The table lists the maximum shift of a host atom and outward shift of the neighbours of 15 aluminium vacancies, calculated with r2SCAN in the unnamed code.

| crystal | crystal structure | defect | max. shift of a host atom (Å) | mean outward shift of neighbours (Å) |
|---|---|---|---|---|
| Al7As5P2 | R3m | Al vacancy (site 4 of 7), cell of 55 atoms | 0.1 | 0.01 |
| Al3As2P | P3m1 | Al vacancy (next to 4 As), cell of 23 atoms | 0.1 | −0.07 |
| GaAlN2 | R-3m | Al vacancy, cell of 51 atoms | 0.1 | 0.15 |
| Al3Ni | Cmmm | Al vacancy (next to 10 Al and 2 Ni), cell of 31 atoms | 0.2 | −0.04 |
| HfNbAl6 | C2/m | Al vacancy (next to 8 Al, 2 Hf and 2 Nb), cell of 47 atoms | 0.1 | −0.02 |
| Al2Cu | Cmcm | Al vacancy (next to 6 Al and 6 Cu), cell of 35 atoms | 0.5 | −0.06 |
| Al3In4Sb7 | Cm | Al vacancy (site 1 of 3), cell of 41 atoms | 0.3 | −0.26 |
| YAlO3 | Pnma | Al vacancy, cell of 39 atoms | 0.2 | 0.14 |
| Al5Mo | R-3c | Al vacancy (next to 10 Al and 2 Mo), cell of 35 atoms | 0.2 | −0.06 |
| Nb6AlGa | Pm-3 | Al vacancy, cell of 31 atoms | 0.0 | 0.01 |
| AlGaPN | Pmm2 | Al vacancy, cell of 31 atoms | 0.6 | 0.34 |
| Al2Ga2SnO8 | C2/m | Al vacancy, cell of 38 atoms | 0.3 | 0.15 |
| AlSi2O6 | C222 | Al vacancy, cell of 35 atoms | 0.1 | −0.12 |
| Al3GaIn2As6 | C2/m | Al vacancy (site 2 of 2), cell of 35 atoms | 0.8 | −0.10 |
| NbAl6W | P4/mmm | Al vacancy (next to 8 Al, 2 Nb and 2 W), cell of 31 atoms | 0.1 | −0.05 |

The smallest outward shift of the neighbours, −0.26 Å, belongs to the Al vacancy in Al3In4Sb7, and the largest, 0.34 Å, to the Al vacancy in AlGaPN. Knowing the maximum shift of a host atom of a crystal in this set says little about its outward shift of the neighbours. Of the crystals listed, 5 contain gallium. Their outward shift of the neighbours averages 0.11 Å, that of the others −0.05 Å.